Below are Grüneisen parameter, shear modulus and density for 6 crystals that contain hydrogen. The values come from PBEsol calculations run in VASP 6.6.1.

| crystal | Grüneisen parameter at 300 K | shear modulus (GPa) | density (g/cm³) |
|---|---|---|---|
| AlHO2 (Pmn2_1) | 1.181 | 151 | 3.6 |
| Ba2SrAl3Si3H3 (R3) | 1.140 | 42 | 3.7 |
| Ba2SrAl3Ge3H3 (R3) | 1.184 | 40 | 4.6 |
| Mg4H5F3 (Imm2) | 0.657 | 38 | 2.1 |
| Sr2RuH6 (Fm-3m) | 1.377 | 33 | 4.4 |
| BaScGeH (P-6m2) | 1.336 | 29 | 4.9 |

BaScGeH has the highest density in the table, 4.9 g/cm³. Mg4H5F3 has the lowest, 2.1 g/cm³. The table shows a tendency: a larger Grüneisen parameter goes mostly with a higher density. Against the trend, AlHO2 has a larger Grüneisen parameter than Ba2SrAl3Si3H3, 1.181 against 1.140, and a density that is lower, 3.6 g/cm³ against 3.7 g/cm³.